## Table of bulk modulus, longitudinal speed of sound and transverse speed of sound for crystals of space group Pmm2

The table lists the calculated bulk modulus, longitudinal speed of sound and transverse speed of sound of 17 crystals of space group Pmm2, obtained with PET-OMAD-S in UPET.

\begin{tabular}{lrrr}
\hline
crystal & bulk modulus (GPa) & longitudinal speed of sound (km/s) & transverse speed of sound (km/s) \\
\hline
In4Sb3P & 46 & 3.6 & 1.922 \\
ZnCdTeSe & 49 & 3.6 & 1.794 \\
Ga4Sb3P & 55 & 4.2 & 2.345 \\
AlGaSbAs & 56 & 4.6 & 2.610 \\
Al4Sb3P & 56 & 4.9 & 2.747 \\
MgZn5Se6 & 59 & 4.3 & 2.241 \\
Si5Sn3 & 64 & 5.0 & 2.641 \\
Si3Ge4Pb & 64 & 4.6 & 2.506 \\
GaCu6Pb & 105 & 3.9 & 1.853 \\
ZrTiMo2Si4 & 151 & 6.4 & 3.342 \\
TiCu6Mo & 163 & 5.3 & 2.746 \\
NbWSiGe & 175 & 5.1 & 2.454 \\
TaNbP2 & 189 & 6.0 & 3.434 \\
Ta2NbMoP4 & 197 & 6.1 & 3.464 \\
Zr3Ti3C2N4 & 241 & 8.4 & 4.954 \\
TaNbC2 & 263 & 6.2 & 3.300 \\
HfTa2NbC4 & 280 & 6.2 & 3.528 \\
\hline
\end{tabular}

The transverse speed of sound broadly follows the longitudinal speed of sound: crystals whose longitudinal speed of sound is higher mostly have a higher transverse speed of sound. Although the longitudinal speed of sound of ZrTiMo2Si4 is higher than that of Ta2NbMoP4 (6.4 km/s against 6.1 km/s), its transverse speed of sound is lower (3.342 km/s against 3.464 km/s).

A second deviation occurs between NbWSiGe and AlGaSbAs, where the higher longitudinal speed of sound belongs to NbWSiGe (5.1 km/s against 4.6 km/s) but the transverse speed of sound of NbWSiGe, 2.454 km/s, is lower than that of AlGaSbAs, 2.610 km/s. Crystals that contain carbon, 3 in number, average a transverse speed of sound of 3.927 km/s, the others 2.579 km/s.